Minimum direct gaps of crystals that contain hydrogen

This file covers 8 crystals that contain hydrogen. Their minimum direct gaps are results of calculations with LDA in Quantum ESPRESSO 7.5, not measured values. Prior to these calculations, all structures had been relaxed using r2SCAN. Unlike the other columns, the mean atomic mass is obtained from the formula alone. These calculations do not indicate which of the crystals can actually be made. Some of the entries exist only on paper.

```
crystal   structure  minimum direct gap (eV)  mean atomic mass (u)
Li2HCl         R-3m                      3.8                    13
Ca2H3NO6      P-62m                      3.4                    16
Sr2H3NO6      P-62m                      3.3                    24
LiHC2O2         P-1                      3.2                    11
PbHBrO         Pnma                      3.0                    76
GaHO2         P2_13                      2.8                    26
Ba2H3NO6      P-62m                      2.7                    32
Y2H2C         I-4m2                      1.2                    38
```

The minimum direct gap ranges from 1.2 eV for Y2H2C to 3.8 eV for Li2HCl. Across the table, the minimum direct gap mostly falls as the mean atomic mass rises, though not in every case. Ca2H3NO6 and LiHC2O2 run against the tendency: with a mean atomic mass of 16 u against 11 u, Ca2H3NO6 has the higher mean atomic mass, whereas its minimum direct gap, 3.4 eV against 3.2 eV, is larger. A second departure from the tendency appears in the comparison of PbHBrO with Ba2H3NO6. Here PbHBrO has the higher mean atomic mass (76 u versus 32 u), whereas its minimum direct gap, 3.0 eV, is larger than the 2.7 eV computed for Ba2H3NO6. The series Ca2H3NO6 3.4 eV, Sr2H3NO6 3.3 eV, Ba2H3NO6 2.7 eV shows the minimum direct gap decreasing with each substitution further down the group.